Results for tin-doped crystals that contain antimony: distance to the site's neighbours and change in volume per atom

For 10 tin-doped crystals that contain antimony, the distance to the site's neighbours and change in volume per atom were calculated with PBEsol using the unnamed plane-wave code, and the results are collected in the table below.

<table>
<tr><th>crystal</th><th>crystal structure</th><th>defect</th><th>mean distance to neighbours (Å)</th><th>change in volume (%)</th></tr>
<tr><td>AlInSbP</td><td>R3m</td><td>Sn-doped, cell of 28 atoms</td><td>2.676</td><td>-0.58</td></tr>
<tr><td>Ga4GeSb2Se</td><td>I-42m</td><td>Sn-doped, cell of 40 atoms</td><td>2.581</td><td>-0.34</td></tr>
<tr><td>ZnGeSb2</td><td>I-42d</td><td>Sn-doped, cell of 32 atoms</td><td>2.619</td><td>-0.26</td></tr>
<tr><td>MnCuSb</td><td>half-Heusler</td><td>Sn-doped, cell of 24 atoms</td><td>2.592</td><td>-0.17</td></tr>
<tr><td>Ba2SrPt3Sb3</td><td>R32</td><td>Sn-doped, cell of 36 atoms</td><td>2.604</td><td>-0.07</td></tr>
<tr><td>AlSb</td><td>zinc blende</td><td>Sn-doped, cell of 32 atoms</td><td>2.638</td><td>0.11</td></tr>
<tr><td>In4BSb3As2</td><td>R3m</td><td>Sn-doped, cell of 30 atoms</td><td>2.797</td><td>0.63</td></tr>
<tr><td>ZnSiSb2</td><td>R3m</td><td>Sn-doped, cell of 52 atoms</td><td>2.862</td><td>0.94</td></tr>
<tr><td>In6SbP5</td><td>Cm</td><td>Sn-doped, cell of 36 atoms</td><td>2.730</td><td>1.58</td></tr>
<tr><td>GaIn3Sb3P</td><td>Pmm2</td><td>Sn-doped, cell of 32 atoms</td><td>2.844</td><td>1.99</td></tr>
</table>

The change in volume per atom ranges from -0.58 % for Sn-doped AlInSbP to 1.99 % for Sn-doped GaIn3Sb3P. As a rule, though not in every case, the distance to the site's neighbours is larger where the change in volume per atom is larger. For Sn-doped MnCuSb and Sn-doped AlInSbP the pattern is reversed: Sn-doped MnCuSb has the larger change in volume per atom (-0.17 % vs -0.58 %) but the smaller distance to the site's neighbours (2.592 Å vs 2.676 Å). The mean change in volume per atom is 1.00 % among the 3 crystals that contain phosphorus and 0.12 % among the rest.